For 10 mercury-doped crystals, the table gives the distance to the site's neighbours, substitution energy and density of states near the Fermi level. These values come from calculations with PBEsol, carried out in the unnamed plane-wave code.

```
crystal,crystal structure,defect,mean distance to neighbours (Å),substitution energy (eV),DOS within 0.4 eV of the Fermi level (states/eV per atom)
Al7Si,P4/mmm,"Hg-doped, cell of 64 atoms",2.8845,0.2,0.4
In2Pt,antifluorite,"Hg-doped, cell of 24 atoms",2.8053,0.6,0.4
In2AsN,R3m,"Hg-doped, cell of 28 atoms",2.4452,1.1,0.2
Th3In5,Cmcm,"Hg-doped, cell of 32 atoms",3.2288,0.0,0.6
Ta2AgSb3,P-4m2,"Hg-doped, cell of 24 atoms",2.8494,0.1,0.4
Ba3Zn2Au2P4,P-3m1,"Hg-doped, cell of 44 atoms",2.6440,0.5,0.2
In3Sb2P,P3m1,"Hg-doped, cell of 24 atoms",2.7412,0.5,0.1
AlCu,C2/m,"Hg-doped, cell of 30 atoms",2.7851,0.6,0.2
La2MgZn3Al4,P-4m2,"Hg-doped, cell of 30 atoms",2.6580,0.2,0.4
Al3Ni2,P-3m1,"Hg-doped, cell of 30 atoms",2.7310,1.4,0.3
```

Of all the crystals listed, Hg-doped Th3In5 has the largest distance to the site's neighbours (3.2288 Å) and Hg-doped In2AsN the smallest (2.4452 Å). On the whole, crystals with a higher density of states near the Fermi level also have a larger distance to the site's neighbours, though the pattern is not without exceptions. Hg-doped La2MgZn3Al4 does not fit this tendency: its density of states near the Fermi level is higher than that of Hg-doped AlCu (0.4 states/eV per atom against 0.2 states/eV per atom), yet its distance to the site's neighbours is smaller (2.6580 Å against 2.7851 Å). Here the defects are neutral, and the energies refer to exchange of atoms with the pure elements.